We calculated maximum shift of a host atom and defect formation energy for 10 point defects in crystals that contain aluminium with PET-OMat-S, running UPET. The values follow.

```
crystal,crystal structure,defect,max. shift of a host atom (Å),defect formation energy (eV)
Al5Ni2,C2/m,"Al vacancy (next to 8 Al and 5 Ni), cell of 27 atoms",0.490,0.406
Al3AsP2,Cm,"P vacancy (site 4 of 4), cell of 23 atoms",0.240,3.905
Al2GaInP4,P3m1,"In-on-P antisite (next to 3 Ga and 1 In), cell of 32 atoms",0.224,2.535
AlGaAsN,P3m1,"N vacancy (1-fold site), cell of 31 atoms",0.145,2.515
Al4AsP3,P-43m,"As-on-Al antisite, cell of 32 atoms",0.142,2.402
Al3Ga5As8,Cm,"Li interstitial, cell of 33 atoms",0.097,-0.236
AlInAsP,Pmm2,"As-on-P antisite, cell of 32 atoms",0.078,0.144
YAlSi,Cmcm,"Si vacancy, cell of 35 atoms",0.063,1.356
AlSb,zinc blende,"Li interstitial, cell of 33 atoms",0.062,-0.294
MgAl2,I4/mmm,"Al-on-Mg antisite, cell of 27 atoms",0.031,0.021
```

- Maximum shift of a host atom ranges from 0.031 Å for the Al-on-Mg antisite in MgAl2 to 0.490 Å for the Al vacancy in Al5Ni2.
- Crystals with a larger maximum shift of a host atom mostly have a higher defect formation energy as well.
- The tendency fails for the Al vacancy in Al5Ni2 and the N vacancy in AlGaAsN: maximum shift of a host atom 0.490 Å against 0.145 Å, defect formation energy 0.406 eV against 2.515 eV. The crystal with the larger maximum shift of a host atom, the Al vacancy in Al5Ni2, has the lower defect formation energy.